### Worked example: minimum direct gaps of crystals of space group Imm2

The table holds calculated minimum direct gaps for 8 crystals of space group Imm2. The method was rSCAN, and the program was GPAW. Before these calculations, the structures had been relaxed with PBEsol. Unlike the other values, the mean atomic mass follows directly from the formula.

| crystal | mean atomic mass (u) | minimum direct gap (eV) |
|---|---|---|
| AlGaInP3 | 50.74 | 1.889 |
| SiGe | 50.36 | 0.539 |
| AlGa2As3 | 65.20 | 1.392 |
| Al3As2P | 43.63 | 1.924 |
| In3As2P | 87.55 | 0.377 |
| Ga3As2P | 65.00 | 1.441 |
| SiC | 20.05 | 1.891 |
| Cd2HgSeS2 | 94.75 | 0.721 |

Al3As2P has the largest minimum direct gap in the table, 1.924 eV. The smallest minimum direct gap belongs to In3As2P, with 0.377 eV. As a rule, the minimum direct gap is smaller in the crystals whose mean atomic mass is higher. The rule is not strict. The trend fails for AlGa2As3 and SiGe. Their mean atomic mass values are 65.20 u and 50.36 u. Their minimum direct gap values are 1.392 eV and 0.539 eV. The minimum direct gap of AlGa2As3 is larger, although its mean atomic mass is higher. AlGaInP3 and SiGe have nearly the same mean atomic mass, 50.74 u and 50.36 u. Their minimum direct gap differs clearly: 1.889 eV against 0.539 eV. Now group the crystals. Those that contain aluminium number 3. Their minimum direct gap averages 1.735 eV, against 0.994 eV for the others. Consider Al3As2P 1.924 eV, Ga3As2P 1.441 eV, In3As2P 0.377 eV. Only one element is replaced, by the next one down the group. The minimum direct gap goes down every time.